Crystals that contain tellurium: volume per atom and electronic permittivity

Values of volume per atom and electronic permittivity are given for 6 crystals that contain tellurium. All were calculated with PBEsol in VASP 6.6.1.

\begin{tabular}{lrrr}
\hline
crystal & structure & volume per atom (Å³) & electronic relative permittivity \\
\hline
Al2CdTe4 & P-42m & 31.719 & 8.47 \\
MgTe & P6\_422 & 29.412 & 7.43 \\
MgGa2Te2Se2 & C2 & 28.195 & 8.18 \\
Mg4TeSe3 & P-43m & 27.839 & 5.00 \\
MgZn2Te2Se & I-4m2 & 27.668 & 7.39 \\
K3NaTe2O6 & P-3 & 18.094 & 3.08 \\
\hline
\end{tabular}

The largest volume per atom in the table belongs to Al2CdTe4 (31.719 Å³), the smallest volume per atom to K3NaTe2O6 (18.094 Å³). Where the volume per atom is larger, the electronic permittivity is mostly higher as well. The tendency does not hold in every case. Compare MgTe and MgGa2Te2Se2: the former has the larger volume per atom (29.412 Å³ against 28.195 Å³), but its electronic permittivity is lower (7.43 against 8.18). Although Mg4TeSe3 and MgZn2Te2Se are close in volume per atom, at 27.839 Å³ and 27.668 Å³, they differ clearly in electronic permittivity, at 5.00 and 7.39.